Shear modulus, elastic constant C11, Poisson's ratio and Debye temperature of crystals of space group P6_3/mmc that contain silicon

Here are 11 crystals of space group P6_3/mmc that contain silicon together with their shear modulus, elastic constant C11, Poisson's ratio and Debye temperature. These values are calculated, not measured: the method is PET-OMAD-S, and the program is UPET 0.3.1.

```
crystal  shear modulus (GPa)  C11 (GPa)  Poisson's ratio  elastic Debye temperature (K)
TaBeSi                   122        349           0.2102                          506.1
Ta3SiC2                  109        335           0.3005                          412.7
Ti3SiC2                  132        333           0.2074                          774.2
HfBeSi                   123        318           0.1680                          515.7
TiBeSi                    81        303           0.2369                          656.2
ZrBeSi                   117        290           0.1571                          654.9
SiGe3C2                   58        212           0.2552                          445.4
Nb2SiAs                   72        207           0.2916                          414.2
Si                        50        158           0.2560                          563.3
LiLaSi                    33        110           0.2442                          322.0
LaSiGe                    30        106           0.3178                          266.5
```

- The Debye temperature ranges from 266.5 K for LaSiGe up to 774.2 K for Ti3SiC2.
- Here the two properties run against each other: where the Poisson's ratio is higher, the Debye temperature is usually lower.
- An exception appears with TiBeSi and HfBeSi. Although TiBeSi has the higher Poisson's ratio (0.2369 against 0.1680), its Debye temperature of 656.2 K is higher than the 515.7 K of HfBeSi.
- A simple case is TiBeSi 656.2 K, ZrBeSi 654.9 K, HfBeSi 515.7 K. Moving down the group, the Debye temperature decreases at every step.